The following table gives the calculated density, Poisson's ratio and minimum optical phonon frequency of 11 crystals that contain tin. The calculations were carried out with PET-OMAD-S in UPET.

| crystal | structure | density (g/cm³) | Poisson's ratio | min. optical phonon at Γ (cm⁻¹) |
|---|---|---|---|---|
| SnC7 | P-43m | 5.29 | 0.22 | 311.3 |
| Ni2AgSn | Heusler | 10.17 | 0.40 | 151.9 |
| SiGe4SnN8 | R3m | 6.39 | 0.22 | 151.9 |
| LiPd2Sn | Heusler | 9.21 | 0.43 | 117.9 |
| MgAgPdSn | F-43m | 8.51 | 0.38 | 81.9 |
| ZrSnN2 | Ima2 | 5.83 | 0.35 | 68.1 |
| AlSn2N | P6_3/mmc | 6.36 | 0.34 | 27.0 |
| Ag3AuSn4 | P2/m | 9.19 | 0.39 | 25.6 |
| SnPb6Te6Se | R3m | 8.09 | 0.29 | 24.1 |
| Sn5Pb5Te4S6 | Cm | 6.95 | 0.30 | 18.8 |
| SiSn2Pb5 | R3m | 7.36 | 0.34 | 15.3 |

The Poisson's ratio tends to be higher where the density is higher. The tendency does not hold for SnPb6Te6Se and ZrSnN2. Here SnPb6Te6Se has the higher density (8.09 g/cm³, against 5.83 g/cm³ for ZrSnN2), but its Poisson's ratio, 0.29, is lower than the 0.35 found for ZrSnN2. Among the crystals listed, Ni2AgSn has the highest density, at 10.17 g/cm³, whereas the lowest density, 5.29 g/cm³, belongs to SnC7. A nearly equal density is found for SiGe4SnN8 (6.39 g/cm³) and AlSn2N (6.36 g/cm³), whereas the Poisson's ratio is 0.22 for the former and 0.34 for the latter. Some of these crystals exist only on paper, and calculations of this kind do not show which of them can be made.